Calculated substitution energy, density of states near the Fermi level, change in volume per atom and distance to the site's neighbours of point defects in crystals that contain niobium

Listed below are 13 point defects in crystals that contain niobium together with their substitution energy, density of states near the Fermi level, change in volume per atom and distance to the site's neighbours. These values were obtained from calculations with rev-vdW-DF2 performed in VASP 6.6.1.

| crystal | crystal structure | defect | substitution energy (eV) | DOS within 0.4 eV of the Fermi level (states/eV per atom) | change in volume (%) | mean distance to neighbours (Å) |
|---|---|---|---|---|---|---|
| NbWS4 | P-6m2 | Fe-doped, cell of 24 atoms | 1.509 | 0.2 | -2.43 | 2.331 |
| NbMoSe3S | P3m1 | Fe-doped, cell of 36 atoms | 2.112 | 0.5 | -1.21 | 2.452 |
| NbMo3Se8 | P-6m2 | S-doped, cell of 36 atoms | -0.467 | 0.2 | -0.58 | 2.420 |
| YNbSe4 | P2/m | Ti-doped, cell of 24 atoms | -0.678 | 0.3 | -0.30 | 2.595 |
| NbSnS4 | P3m1 | V-doped, cell of 24 atoms | 0.655 | 0.3 | -0.25 | 2.461 |
| NbWSe2S2 | P-6m2 | Br-doped, cell of 24 atoms | 1.284 | 0.5 | 0.18 | 2.641 |
| Nb2WMoSe8 | Pmm2 | Br-doped, cell of 24 atoms | -0.778 | 0.3 | 0.44 | 2.682 |
| NbSe2 | P-6m2 | Br-doped, cell of 36 atoms | -0.636 | 0.7 | 0.45 | 2.677 |
| NbReW2S8 | Pmm2 | Ta-doped, cell of 24 atoms | -0.629 | 0.4 | 1.28 | 2.453 |
| Nb2WMoS8 | P-6m2 | Sb-doped, cell of 36 atoms | 2.260 | 0.4 | 1.39 | 2.967 |
| NbWTe4 | P-6m2 | Sc-doped, cell of 24 atoms | -0.661 | 0.5 | 1.86 | 2.861 |
| NbWTe2Se2 | P3m1 | In-doped, cell of 24 atoms | 2.602 | 0.7 | 3.13 | 2.841 |
| NbMoTe2Se2 | P-6m2 | Sb-doped, cell of 24 atoms | 3.270 | 0.4 | 3.63 | 2.794 |

The change in volume per atom was largest for Sb-doped NbMoTe2Se2, at 3.63 %, and smallest for Fe-doped NbWS4, at -2.43 %. On the whole, the change in volume per atom increased with the distance to the site's neighbours, so that crystals with a larger distance to the site's neighbours mostly had a larger change in volume per atom. This did not hold for Br-doped NbWSe2S2 and Ta-doped NbReW2S8. The distance to the site's neighbours of Br-doped NbWSe2S2, 2.641 Å, exceeded that of Ta-doped NbReW2S8, 2.453 Å, but the change in volume per atom of Br-doped NbWSe2S2 was smaller, at 0.18 % against 1.28 %. The crystals Fe-doped NbMoSe3S and Ta-doped NbReW2S8 had nearly the same distance to the site's neighbours (2.452 Å and 2.453 Å) but clearly different values of change in volume per atom (-1.21 % and 1.28 %). A mean change in volume per atom of 2.87 % was found for the 3 crystals that contain tellurium, and one of -0.10 % for the rest.